The table below lists the volume per atom and density of 6 crystals that contain selenium, calculated with LDA in SIESTA. The mean atomic mass is determined by the formula and does not depend on the calculations.

```
crystal       structure  mean atomic mass (u)  volume per atom (Å³)  density (g/cm³)
AlGa4InSe3S3         Cm                  62.8                  23.0            4.531
TaWSe2S2          P-6m2                  97.8                  18.9            8.595
ZrSe2          fluorite                  83.1                  22.7            6.067
Ge3TeSe2           C2/c                  83.9                  23.0            6.053
Ta2SeS3            P3m1                  89.5                  18.3            8.133
Ge5Se3S2           R-3m                  66.4                  20.6            5.358
```

If the crystals are compared in pairs, the one with the larger volume per atom usually has the lower density. TaWSe2S2 and Ta2SeS3 go against this tendency. The volume per atom is larger for TaWSe2S2 (18.9 Å³) than for Ta2SeS3 (18.3 Å³), whereas the density of TaWSe2S2, 8.595 g/cm³, is higher than that of Ta2SeS3, 8.133 g/cm³. The mean atomic mass of TaWSe2S2 is 97.8 u, compared with 89.5 u for Ta2SeS3. Density is the mean atomic mass over the volume per atom, so the heavier atoms of TaWSe2S2 outweigh its larger volume per atom and make it the denser crystal.